Calculated shear modulus, Debye temperature, longitudinal speed of sound and density of crystals of three elements

The table below lists the shear modulus, Debye temperature, longitudinal speed of sound and density of 7 crystals of three elements, as calculated with PET-OMat-S in UPET.

| crystal | structure | shear modulus (GPa) | elastic Debye temperature (K) | longitudinal speed of sound (km/s) | density (g/cm³) |
|---|---|---|---|---|---|
| Al3GaCo4 | Im-3m | 90.58 | 530.9 | 6.559 | 6.872 |
| HfTa2N3 | P2/m | 80.17 | 353.4 | 5.174 | 14.563 |
| TaAl2Co | Fmmm | 33.20 | 275.2 | 4.723 | 8.230 |
| Cu4AgPt | Cm | 36.90 | 253.9 | 4.139 | 11.403 |
| CaMnZn | P4/nmm | 18.62 | 253.1 | 3.781 | 4.120 |
| NaAgSe | P4/nmm | 16.70 | 211.5 | 3.329 | 5.190 |
| Ac2ZnGe | Heusler | 21.22 | 171.7 | 2.954 | 8.319 |

Sorting by longitudinal speed of sound and sorting by Debye temperature give the same sequence of crystals. The Debye temperature ranges from 171.7 K for Ac2ZnGe to 530.9 K for Al3GaCo4.